### Ionisation energy and band gap of sheets that contain antimony: Calculated Values

Calculated with r2SCAN in VASP, the ionisation energy and band gap of 10 sheets that contain antimony are collected in the table below. The geometries used here were relaxed with PBE+D3(BJ) in an earlier step.

\begin{tabular}{lrrr}
\hline
crystal & form & ionisation energy (eV) & band gap (eV) \\
\hline
MnBiSbTe4 & 2 layers & 4.499 & 0.6 \\
Sb4Te5Se & 2 layers & 4.788 & 0.5 \\
Sb2Te3 & turned 180°, Te over Te & 4.846 & 0.8 \\
Bi2Sb4Te6Se3 & 2 layers & 4.969 & 0.6 \\
BiSb3Te6 & single layer & 5.139 & 1.0 \\
Sb2Se3 & single layer & 5.335 & 1.0 \\
Sb2S3 & 3 layers & 5.583 & 0.5 \\
BiSb3Te2Se4 & single layer & 5.726 & 1.2 \\
BiSbS3 & single layer & 6.093 & 1.0 \\
SbBr3 & 2 layers & 6.824 & 2.6 \\
\hline
\end{tabular}

Where the band gap is larger, the ionisation energy is usually higher too. The tendency fails for Sb2Te3 and Sb2S3. Although Sb2Te3 has the larger band gap, 0.8 eV against 0.5 eV, its ionisation energy of 4.846 eV is lower than the 5.583 eV of Sb2S3.